We calculate the mean nearest-neighbour distance and effective electron mass of 8 crystals of three elements. We use r2SCAN and run the calculations in the unnamed plane-wave code. The table below shows the results. No calculation gives the mean atomic mass. We take it from the formula.

| crystal | structure | mean atomic mass (u) | mean nearest-neighbour distance (Å) | electron mass (mₑ) |
|---|---|---|---|---|
| Na3ClF2 | C2/m | 24 | 2.365 | 0.5 |
| Ca3ZnF8 | Pm-3m | 28 | 2.258 | 0.6 |
| CaZnO2 | R-3m | 34 | 2.246 | 0.4 |
| Cu3PS4 | I-42m | 44 | 2.166 | 0.6 |
| Hf3TiO8 | Amm2 | 59 | 1.994 | 2.6 |
| LaTaO4 | Pmn2_1 | 64 | 1.964 | 0.8 |
| CaLa2Te4 | I-42d | 118 | 3.216 | 0.5 |
| CdPbTe2 | Pmc2_1 | 144 | 2.893 | 0.4 |

The table shows a trend. The mean nearest-neighbour distance is usually smaller in crystals whose effective electron mass is larger. An exception is Na3ClF2 against CaZnO2: Na3ClF2 has the larger effective electron mass of the two (0.5 mₑ against 0.4 mₑ), yet its mean nearest-neighbour distance of 2.365 Å is larger than that of CaZnO2 (2.246 Å). The mean nearest-neighbour distance ranges from 1.964 Å for LaTaO4 to 3.216 Å for CaLa2Te4.